### Band gaps across crystals of space group I4_1/amd

We calculate the band gaps of 12 crystals of space group I4_1/amd with LDA in FLEUR MaX-R8.1 and collect the values in the table below. Before these calculations, PBEsol relaxes the crystal structures. The mean atomic mass does not come from the calculations. It follows from the formula. The band gaps here come from LDA, which usually gives smaller values than experiment.

```json
[
  {"crystal": "ScAlN2", "band gap (eV)": 0.8, "mean atomic mass (u)": 24.99},
  {"crystal": "NaLaS2", "band gap (eV)": 2.2, "mean atomic mass (u)": 56.51},
  {"crystal": "TiO2", "band gap (eV)": 2.0, "mean atomic mass (u)": 26.62},
  {"crystal": "CaZnO2", "band gap (eV)": 2.5, "mean atomic mass (u)": 34.36},
  {"crystal": "LuNbO4", "band gap (eV)": 4.0, "mean atomic mass (u)": 55.31},
  {"crystal": "Sn", "band gap (eV)": 0.0, "mean atomic mass (u)": 118.71},
  {"crystal": "ZrO2", "band gap (eV)": 3.8, "mean atomic mass (u)": 41.07},
  {"crystal": "HfO2", "band gap (eV)": 4.3, "mean atomic mass (u)": 70.16},
  {"crystal": "CoPtSi4", "band gap (eV)": 0.0, "mean atomic mass (u)": 61.06},
  {"crystal": "Si", "band gap (eV)": 0.0, "mean atomic mass (u)": 28.09},
  {"crystal": "HfTiC2", "band gap (eV)": 0.0, "mean atomic mass (u)": 62.59},
  {"crystal": "Mo2N", "band gap (eV)": 0.0, "mean atomic mass (u)": 68.64}
]
```

Along TiO2 2.0 eV, ZrO2 3.8 eV, HfO2 4.3 eV, one element descends its group and the band gap rises step by step. The mean atomic mass and the band gap show no clear relation in this table. Averaged over the 5 crystals that contain oxygen, the band gap is 3.3 eV. The remaining crystals average 0.4 eV.